Each row is one of 7 crystals of two elements, with its maximum zone-centre phonon frequency without LO shift, band gap and minimum optical phonon frequency as calculated with PBEsol+D3 in SIESTA 5.4.2.

```
crystal          max. phonon at Γ, no LO shift (cm⁻¹)  band gap (eV)  min. optical phonon at Γ (cm⁻¹)
InSe (R3m)                                      234.3            0.2                            38.50
Sn3N4 (P6_3/m)                                  768.7            0.0                          -110.23
ZnS (P6_3mc)                                    363.8            2.5                            47.10
MgO2 (Pa-3)                                     896.8            3.8                           210.50
BaI2 (Pnma)                                     116.4            3.5                            27.19
InSe (C2/m)                                     221.3            0.3                            42.52
AlN (NiAs type)                                 796.0            4.7                           207.03
```

Broadly, crystals with a higher minimum optical phonon frequency also have a larger band gap, though not every pair follows this. Take InSe (C2/m) and BaI2, though. The minimum optical phonon frequency of InSe (C2/m) is higher, 42.52 cm⁻¹ to 27.19 cm⁻¹, but its band gap, at 0.3 eV, is smaller than the 3.5 eV of BaI2. If we look down the band gap column, AlN has the largest band gap, 4.7 eV, while Sn3N4 has the smallest band gap, 0.0 eV. Quick point about the phonon table. Negative entries stand for imaginary frequencies, so any row with one belongs to a structure that isn't stable in this arrangement.